Crystals that contain germanium and their formation energy and elastic constant C33

For 15 crystals that contain germanium, we calculated the formation energy and elastic constant C33 with PET-OMAD-S as implemented in UPET 0.3.1.

\begin{tabular}{lrr}
\hline
crystal & formation energy (eV/atom) & C33 (GPa) \\
\hline
HfGeSe (P4/nmm) & -1.03 & 193.10 \\
La2AgPtGe2 (P-6m2) & -0.92 & 69.48 \\
Ti3NbGe2 (I4mm) & -0.63 & 274.44 \\
Ca2TiGeAs4 (I-4) & -0.57 & 30.19 \\
MoSiGe (I4mm) & -0.40 & 412.12 \\
CaGe2Sn (P4/mmm) & -0.32 & 88.51 \\
Ir6Si2Ge (P-6) & -0.24 & 333.57 \\
Si6GeC7 (R3m) & -0.17 & 506.32 \\
Si9Ge (I-4m2) & 0.00 & 133.32 \\
Si5Ge7 (P3) & 0.01 & 161.12 \\
ZnGeSb2 (I-42d) & 0.02 & 71.48 \\
Ge3Sn3N8 (P-6) & 0.04 & 265.95 \\
Ge7C (P3m1) & 0.32 & 166.75 \\
Si2Ge2SnC (I-4m2) & 0.36 & 128.66 \\
Ge4PbC3 (P3m1) & 0.80 & 244.56 \\
\hline
\end{tabular}

The data give no clear sign that the formation energy depends on the elastic constant C33. Separating the 4 crystals that contain carbon from the rest gives mean formation energy values of 0.33 eV/atom and -0.37 eV/atom, respectively.